Below are 10 crystals that contain indium with their formation energy and mean nearest-neighbour distance. The values come from PET-OMAD-S+D3(BJ) calculations run in UPET. No calculation lies behind the mean atomic mass. It follows directly from the formula.

```
crystal,mean atomic mass (u),formation energy (eV/atom),mean nearest-neighbour distance (Å)
InB7N8 (Cm),19,-0.939,1.49
AlIn2B3N6 (P-6),31,-0.479,1.59
AlInBN3 (Cm),32,-0.747,1.73
InAlN2 (Pna2_1),42,-0.809,1.95
YAl2InN4 (R3m),39,-1.042,2.16
YSc2InN4 (Cmmm),44,-1.543,2.28
CuInS2 (I-42d),61,-0.552,2.31
Y4ScInN6 (Cm),50,-1.673,2.32
GaIn4Sb2As3 (Cm),100,-0.073,2.58
GaInSb2 (F-43m),107,-0.009,2.67
```

- As a rule here, the mean atomic mass is higher in crystals whose mean nearest-neighbour distance is larger.
- Not every crystal fits. YAl2InN4 has the larger mean nearest-neighbour distance (2.16 Å, against 1.95 Å for InAlN2) but the lower mean atomic mass (39 u, against 42 u).
- The mean nearest-neighbour distance is largest for GaInSb2, at 2.67 Å, and smallest for InB7N8, at 1.49 Å.